PET-OMAD-S calculations in UPET give the mean nearest-neighbour distance, formation energy, bulk modulus and shear modulus shown below for 11 crystals of 5 elements.

```
crystal	structure	mean nearest-neighbour distance (Å)	formation energy (eV/atom)	bulk modulus (GPa)	shear modulus (GPa)
Sc2Al2GaInN6	C2	2.088	-1.055	213.1	120
AlGa2InAs2N2	Cm	2.109	-0.248	97.2	46
Al2In2SbAs2P	C2	2.477	-0.264	59.0	29
ZnHgSiSe2S2	P-4	2.290	-0.484	39.0	20
CdCu2SnTeSe3	Aem2	2.467	-0.286	55.9	19
ScAlCuAgS4	I-4	2.317	-0.970	76.0	17
Sn2Pb2P2BrCl	P2/m	2.888	-0.379	43.0	17
Na4Ag4TeSe2S	I4mm	2.811	-0.559	37.1	16
MgCd5Te3Se2S	Cm	2.632	-0.548	44.7	14
Cd4Hg4Te3Se4S	R3m	2.644	-0.310	46.0	12
Ag3AuHg4Te4I4	Pm	2.719	-0.189	18.2	7
```

The shear modulus spans from 7 GPa for Ag3AuHg4Te4I4 to 120 GPa for Sc2Al2GaInN6. A higher shear modulus mostly goes with a smaller mean nearest-neighbour distance. An exception: Sn2Pb2P2BrCl has the higher shear modulus (17 GPa against 12 GPa for Cd4Hg4Te3Se4S) but a larger mean nearest-neighbour distance (2.888 Å against 2.644 Å). Averaged over the 3 crystals that contain indium, the shear modulus is 65 GPa. For the rest it is 15 GPa.

Whether every one of these crystals can be made is not shown by such calculations. Some exist only on paper.